## Point defects in crystals that contain oxygen: calculated substitution energy, distance to the site's neighbours and change in volume per atom

In the table that follows, each of 9 point defects in crystals that contain oxygen is listed with its substitution energy, distance to the site's neighbours and change in volume per atom, as calculated in UPET 0.3.1 with PET-OMat-S.

```
crystal	crystal structure	defect	substitution energy (eV)	mean distance to neighbours (Å)	change in volume (%)
LaTi2TaO8	I-4m2	Ga-doped, cell of 36 atoms	5.0	1.89	-0.2
SrTiO3	I4/mcm	Ir-doped, cell of 40 atoms	10.6	2.77	-1.1
SrCuO2	P4/mmm	Ga-doped, cell of 32 atoms	-1.6	1.94	0.9
HfSi2SnO8	I-4m2	Bi-doped, cell of 36 atoms	8.8	2.08	4.3
Ba2TiSnO6	Fm-3m	Sc-doped, cell of 40 atoms	-3.6	2.14	0.1
InBiO3	R3c	Ti-doped, cell of 40 atoms	-3.4	2.07	-2.6
ScAlO3	R3c	Si-doped, cell of 40 atoms	1.9	1.84	-1.3
Mg4ZnO5	Immm	Cd-doped, cell of 50 atoms	1.3	2.27	1.7
AlGa3O6	Cm	Pb-doped, cell of 30 atoms	4.1	2.16	4.9
```

Of all the crystals in the table, Ir-doped SrTiO3 has the highest substitution energy, 10.6 eV, and Sc-doped Ba2TiSnO6 the lowest, -3.6 eV. If we compare the substitution energy with the distance to the site's neighbours, no clear pattern emerges from these crystals. All defects considered here are neutral, and their energies are given for atoms exchanged with the pure elements.